# Computed change in volume per atom and distance to the site's neighbours for a set of point defects in crystals that contain aluminium

Calculated values of change in volume per atom and distance to the site's neighbours are given for 16 point defects in crystals that contain aluminium. All calculations were carried out in VASP at the PBEsol level.

```json
[
  {"crystal": "Zn3Al2S6", "crystal structure": "R3", "defect": "N-doped, cell of 33 atoms", "change in volume (%)": -1.8, "mean distance to neighbours (Å)": 1.91},
  {"crystal": "Al2O3", "crystal structure": "R-3c", "defect": "Fe-doped, cell of 40 atoms", "change in volume (%)": 1.2, "mean distance to neighbours (Å)": 2.01},
  {"crystal": "AlInCu2O4", "crystal structure": "P-3m1", "defect": "Cd-doped, cell of 32 atoms", "change in volume (%)": 2.0, "mean distance to neighbours (Å)": 2.11},
  {"crystal": "ScAlInN3", "crystal structure": "P3m1", "defect": "Ti-doped, −1.5% biaxial strain in the (0001) plane, cell of 24 atoms", "change in volume (%)": -0.9, "mean distance to neighbours (Å)": 2.18},
  {"crystal": "Zr2AlC", "crystal structure": "P6_3/mmc", "defect": "12.5% B", "change in volume (%)": 0.8, "mean distance to neighbours (Å)": 2.33},
  {"crystal": "Al2GaBP3N", "crystal structure": "Amm2", "defect": "Si-doped, cell of 32 atoms", "change in volume (%)": 3.9, "mean distance to neighbours (Å)": 2.35},
  {"crystal": "AlGa3P2N2", "crystal structure": "P3m1", "defect": "25% S", "change in volume (%)": 7.7, "mean distance to neighbours (Å)": 2.37},
  {"crystal": "YSc2AlN4", "crystal structure": "P2/m", "defect": "Sr-doped, cell of 32 atoms", "change in volume (%)": 1.6, "mean distance to neighbours (Å)": 2.40},
  {"crystal": "Al2PN", "crystal structure": "P3m1", "defect": "11.1% Sn, −2% biaxial strain in the (0001) plane", "change in volume (%)": 2.1, "mean distance to neighbours (Å)": 2.52},
  {"crystal": "AlFe3", "crystal structure": "Cu3Au type", "defect": "8.33% Pd", "change in volume (%)": 2.4, "mean distance to neighbours (Å)": 2.60},
  {"crystal": "LiAlGe", "crystal structure": "half-Heusler", "defect": "As-doped, cell of 48 atoms", "change in volume (%)": -0.2, "mean distance to neighbours (Å)": 2.62},
  {"crystal": "HfAlPd", "crystal structure": "half-Heusler", "defect": "12.5% Ag", "change in volume (%)": 0.5, "mean distance to neighbours (Å)": 2.69},
  {"crystal": "Al3Ni2Pt", "crystal structure": "Cmmm", "defect": "8.33% Ga", "change in volume (%)": 0.1, "mean distance to neighbours (Å)": 2.72},
  {"crystal": "Ta3Al5", "crystal structure": "P4/mmm", "defect": "Ga-doped, cell of 32 atoms", "change in volume (%)": 0.0, "mean distance to neighbours (Å)": 2.83},
  {"crystal": "Al4CuIr", "crystal structure": "I422", "defect": "Zn-doped, cell of 24 atoms", "change in volume (%)": -0.1, "mean distance to neighbours (Å)": 2.95},
  {"crystal": "YAl3", "crystal structure": "P6_3/mmc", "defect": "Sn-doped, cell of 24 atoms", "change in volume (%)": 1.4, "mean distance to neighbours (Å)": 3.05}
]
```

For the crystals listed here, the change in volume per atom and the distance to the site's neighbours appear to be unrelated. For the subset of 3 crystals that contain phosphorus, the average change in volume per atom amounts to 4.6 %, whereas the other crystals average 0.5 %.